## Computed values of Fermi velocities for crystals of three elements

For 10 crystals of three elements, the Fermi velocities given below were calculated with r2SCAN, using the unnamed plane-wave code. The structures used here had been relaxed previously with a separate method, PBE. The mean atomic mass is not a result of the calculations. It follows from the chemical formula.

| crystal | mean Fermi velocity (×10⁵ m/s) | mean atomic mass (u) |
|---|---|---|
| ScZr2V (Pmm2) | 2.8 | 70 |
| SrEuO2 (P4/mmm) | 1.2 | 68 |
| Nb2CN (Imm2) | 3.5 | 53 |
| Ti2MnCo (P4/mmm) | 3.9 | 52 |
| MnPtTe2 (P-3m1) | 6.2 | 126 |
| TiNbMo2 (Imm2) | 4.2 | 83 |
| WMoN2 (Imm2) | 5.9 | 77 |
| CoNiSi2 (Pmm2) | 5.2 | 43 |
| MnFe2Co (Imm2) | 3.4 | 56 |
| MnFeNi (I4mm) | 4.5 | 56 |

The highest and lowest values of the Fermi velocity are those of MnPtTe2 (6.2 ×10⁵ m/s) and SrEuO2 (1.2 ×10⁵ m/s). In this table the mean atomic mass and the Fermi velocity show no clear relation.